**Density, minimum direct gap and volume per atom of crystals of space group R-3m**

For 9 crystals of space group R-3m, the density, minimum direct gap and volume per atom were calculated with AM05. The calculations were run in VASP 6.6.1, and the results are collected in the table. Mean atomic masses are taken from the formulas and are not results of the calculations.

| crystal | mean atomic mass (u) | density (g/cm³) | minimum direct gap (eV) | volume per atom (Å³) |
|---|---|---|---|---|
| Al4C3 | 20.57 | 2.978 | 1.90 | 11.5 |
| ScGaN2 | 35.67 | 5.754 | 1.20 | 10.3 |
| Y4GaN5 | 49.54 | 6.189 | 1.03 | 13.3 |
| Sc3Al2N5 | 25.89 | 4.283 | 1.42 | 10.0 |
| MgCN2 | 16.08 | 2.442 | 4.65 | 10.9 |
| KLaO2 | 52.50 | 4.729 | 3.85 | 18.4 |
| GaIn4N5 | 59.90 | 8.354 | 0.36 | 11.9 |
| B | 10.81 | 2.511 | 1.67 | 7.1 |
| SiC4 | 15.23 | 3.365 | 2.70 | 7.5 |

Crystals with a higher mean atomic mass tend to have a larger volume per atom as well. This does not hold for every pair. ScGaN2 has a higher mean atomic mass than Al4C3 (35.67 u against 20.57 u), but a smaller volume per atom (10.3 Å³ against 11.5 Å³). The largest volume per atom in the table is found for KLaO2 (18.4 Å³), the smallest for B (7.1 Å³).